What follows is a table of ionisation energy, electron affinity and band gap for 8 films that contain gallium, computed with VASP at the SCAN level. The geometries come from an earlier relaxation with PBE and were kept as they were for the present calculations.

| crystal | crystal structure | film | ionisation energy (eV) | electron affinity (eV) | band gap (eV) |
|---|---|---|---|---|---|
| MgAlGaO4(11-20) | R3m | 4.8 Å | 6.80 | 3.6 | 3.201 |
| GaPSe4(100) | I-4 | 12.0 Å | 6.13 | 4.5 | 1.597 |
| GaN(10-10) | wurtzite | 11.2 Å | 5.93 | 4.2 | 1.720 |
| AlGa2As2P(010) | Imm2 | 6.0 Å | 5.39 | 4.9 | 0.502 |
| AlGa2SbPN(010) | – | 7 Å, Sb at the surface | 5.31 | 3.6 | 1.689 |
| Ga2In3Sb2As3(11-20) | R3m | 4.4 Å | 5.20 | 3.8 | 1.406 |
| GaInSbAs(11-20) | P3m1 | 8.7 Å | 5.06 | 4.0 | 1.100 |
| GaInSb2(11-20) | P3m1 | 9.1 Å | 4.91 | 3.9 | 0.997 |

The band gap is largest for MgAlGaO4(11-20), with 3.201 eV, and smallest for AlGa2As2P(010), with 0.502 eV. The ionisation energies and band gaps in the table broadly rise together, so that a crystal with a higher ionisation energy usually also has a larger band gap. One departure from this trend is AlGa2As2P(010): its ionisation energy of 5.39 eV is higher than that of Ga2In3Sb2As3(11-20) (5.20 eV), yet its band gap, 0.502 eV, is smaller than the 1.406 eV of Ga2In3Sb2As3(11-20). For the 3 crystals that contain arsenic, the mean band gap comes to 1.003 eV, against 1.841 eV for the other entries.